The table lists 14 point defects in crystals that contain sulfur together with their change in volume per atom and distance to the site's neighbours, as calculated with MACE-MPA-0+D3(BJ) in MACE 0.3.16.

| crystal | crystal structure | defect | change in volume (%) | mean distance to neighbours (Å) |
|---|---|---|---|---|
| CuH2SO5 | P-1 | 5% N | -0.25 | 1.4789 |
| WMoSe2S2 | P3m1 | N-doped, cell of 24 atoms | -1.61 | 1.9989 |
| WS2 | P6_3/mmc | Ru-doped, cell of 24 atoms | 0.63 | 2.3806 |
| SnS2 | CdI2 type | Pt-doped, cell of 27 atoms | -1.19 | 2.4100 |
| Sn4Se3S5 | Pm | 25% Nb | -3.40 | 2.5449 |
| ZnS | P6_3mc | 6.25% Cl, +2.4% biaxial strain in the (0001) plane | -0.01 | 2.5834 |
| Ga2In2Se3S | P3m1 | Br-doped, cell of 32 atoms | 0.72 | 2.6407 |
| MoTeS | P-3m1 | Br-doped, cell of 24 atoms | 3.85 | 2.6718 |
| CdS | rock salt | 3.7% Lu | 0.08 | 2.6758 |
| Zn3CdSe2S2 | P3m1 | 16.7% In | 3.74 | 2.6847 |
| Ga4Se3S | P3m1 | 8.33% I | 0.70 | 2.7293 |
| Sb2AsS2 | C2/m | Sn-doped, cell of 30 atoms | 1.38 | 2.8268 |
| W4Se5S3 | P3m1 | Bi-doped, cell of 36 atoms | 0.90 | 2.8310 |
| In2SeS | P3m1 | 25% Bi | 1.51 | 2.9645 |

At the top end of the change in volume per atom column is Br-doped MoTeS (3.85 %), and at the bottom end is Sn4Se3S5 with 25% Nb (-3.40 %). Where the change in volume per atom is larger, the distance to the site's neighbours is usually larger too. The trend does not hold for Br-doped MoTeS compared with Bi-doped W4Se5S3. With 3.85 % against 0.90 %, Br-doped MoTeS has the larger change in volume per atom, but its distance to the site's neighbours of 2.6718 Å is smaller than that of Bi-doped W4Se5S3, which is 2.8310 Å. A further exception is CuH2SO5 with 5% N compared with Sn4Se3S5 with 25% Nb. Although the change in volume per atom of CuH2SO5 with 5% N is larger (-0.25 % versus -3.40 %), its distance to the site's neighbours is smaller (1.4789 Å versus 2.5449 Å).